### Films that contain sodium, calculated surface energy and mean nearest-neighbour distance

The table below lists the surface energy and mean nearest-neighbour distance of 8 films that contain sodium, calculated at the PET-OMAD-S level with UPET.

| crystal | crystal structure | film | surface energy (J/m²) | mean nearest-neighbour distance (Å) |
|---|---|---|---|---|
| NaPb3(111) | Cu3Au type | 11.2 Å | 0.272 | 3.30 |
| NaInPtPb(110) | F-43m | 9.7 Å | 0.280 | 2.86 |
| NaAlSi(100) | P4/nmm | 12.3 Å | 0.695 | 2.71 |
| Na2S(010) | Pnma | 8.6 Å | 0.446 | 2.69 |
| NaBiS2(100) | Fdd2 | 4.1 Å | 0.307 | 2.57 |
| NaLiAl2Se4(100) | C222_1 | 9.1 Å | 0.926 | 2.48 |
| NaAg2SbS4(100) | I-42m | 6.1 Å | 0.302 | 2.41 |
| NaCoO2(11-20) | R-3m | 5.9 Å | 1.750 | 1.96 |

The data suggest that the mean nearest-neighbour distance is generally smaller for crystals with a higher surface energy. This does not hold for every pair. NaAlSi(100) has the higher surface energy (0.695 J/m² against 0.302 J/m² for NaAg2SbS4(100)), yet its mean nearest-neighbour distance is larger: 2.71 Å against 2.41 Å.